# The formation energy, Debye temperature, volume per atom and minimum optical phonon frequency of crystals that contain iridium

The table below lists the formation energy, Debye temperature, volume per atom and minimum optical phonon frequency of 14 crystals that contain iridium, which we calculate with MACE-MPA-0 in MACE.

| crystal | formation energy (eV/atom) | elastic Debye temperature (K) | volume per atom (Å³) | min. optical phonon at Γ (cm⁻¹) |
|---|---|---|---|---|
| Nb2NiIrSi2 (R-3m) | -0.22 | 293 | 16.399 | 83.7 |
| Ta6RhIr (Pm-3) | -0.38 | 304 | 16.965 | 82.8 |
| GaIr3Ge2 (P6/mmm) | -0.20 | 308 | 17.115 | -83.8 |
| MgMn5Ir2 (Amm2) | -0.05 | 311 | 13.496 | 67.2 |
| TiIr2Mo5 (P-4m2) | -0.22 | 313 | 15.196 | 32.1 |
| RhIrW6 (Pm-3) | 0.00 | 318 | 15.281 | -39.5 |
| NiIrW2 (Pmm2) | -0.11 | 352 | 14.262 | 69.4 |
| TiAlIr (I4mm) | -0.75 | 369 | 15.140 | 121.1 |
| PdIrSi2 (Pmc2_1) | -0.62 | 369 | 14.704 | 67.2 |
| PtIrW2 (Pmm2) | -0.27 | 375 | 15.215 | 86.4 |
| NiIrSi2 (Pmm2) | -0.50 | 376 | 12.643 | 108.5 |
| Co2NiIr (P3m1) | 0.06 | 423 | 12.121 | 92.2 |
| NiIrSi2 (Pmn2_1) | -0.62 | 423 | 13.444 | 90.1 |
| NbAl5Ir2 (I4/mmm) | -0.64 | 441 | 15.031 | 93.1 |

Crystals with a larger volume per atom tend to have a lower Debye temperature, though the relation is not strict. The tendency does not hold for PtIrW2 and MgMn5Ir2. With 15.215 Å³ against 13.496 Å³, PtIrW2 has the larger volume per atom, yet its Debye temperature is higher: 375 K against 311 K. The Debye temperature ranges from 293 K for Nb2NiIrSi2 to 441 K for NbAl5Ir2. Whenever the table shows a negative phonon frequency, the value corresponds to an imaginary frequency and signals that this form of the structure is not stable.